**Maximum zone-centre phonon frequency without LO shift and volume per atom of crystals of space group Immm**

For 8 crystals of space group Immm, maximum zone-centre phonon frequency without LO shift and volume per atom were calculated with PBE using VASP 6.6.1 and are tabulated below.

```
crystal,"max. phonon at Γ, no LO shift (cm⁻¹)",volume per atom (Å³)
Lu2Sc3N5,628.9,12.314
YSc2N3,534.0,12.635
NaO,820.0,13.644
TiTaSi2,375.2,15.285
Na3BrCl2,177.2,24.445
MgPb2SeS2,206.6,24.962
Pb5Se4S,179.8,29.462
Cs3BrCl2,107.4,46.355
```

A higher maximum zone-centre phonon frequency without LO shift tends to go with a smaller volume per atom, with some exceptions. NaO is an exception: its maximum zone-centre phonon frequency without LO shift is higher than that of Lu2Sc3N5 (820.0 cm⁻¹ against 628.9 cm⁻¹), yet its volume per atom is larger (13.644 Å³ against 12.314 Å³). Of all entries, Cs3BrCl2 has the largest volume per atom and Lu2Sc3N5 the smallest volume per atom, at 46.355 Å³ and 12.314 Å³.

Volumes from PBE tend to be slightly too large, which makes the densities slightly too low.